### Table of volume per atom and formation energy for crystals of four elements

Using VASP and PBEsol, we calculated the volume per atom and formation energy of 10 crystals of four elements, and the table that follows lists them for each crystal.

| crystal | volume per atom (Å³) | formation energy (eV/atom) |
|---|---|---|
| Sr4Al3InSn4 (P3m1) | 28.360 | -0.4935 |
| TaNb2Al7Cu (Cm) | 15.577 | -0.2598 |
| Ti2WMoC2 (P3m1) | 12.310 | -0.5141 |
| ZrTiPt2Si2 (Pmn2_1) | 15.337 | -1.1480 |
| Hf2Nb2Si3Ge (Pm) | 16.126 | -0.6922 |
| Hf2Nb2CN3 (Pm) | 11.117 | -1.4575 |
| Zr2Hf2C3N (I4/mmm) | 12.254 | -1.2717 |
| Sc2AlGaO6 (P-6m2) | 10.672 | -3.0866 |
| Ga3InAs2P2 (Cm) | 22.618 | -0.3061 |
| Cd3Hg2SeS4 (R3m) | 25.772 | -0.4349 |

If you plot the volume per atom against the formation energy, most points follow a rising trend, so a higher formation energy usually means a larger volume per atom. Not every pair follows the trend. Compare TaNb2Al7Cu and Sr4Al3InSn4: the formation energy is -0.2598 eV/atom for TaNb2Al7Cu and -0.4935 eV/atom for Sr4Al3InSn4, while the volume per atom is 15.577 Å³ and 28.360 Å³, so here the volume per atom is smaller for the crystal whose formation energy is higher. Of all the crystals here, TaNb2Al7Cu has the highest formation energy (-0.2598 eV/atom), while Sc2AlGaO6 has the lowest (-3.0866 eV/atom). Keep in mind that these calculations say nothing about whether every crystal here can be made, and some are known only on paper.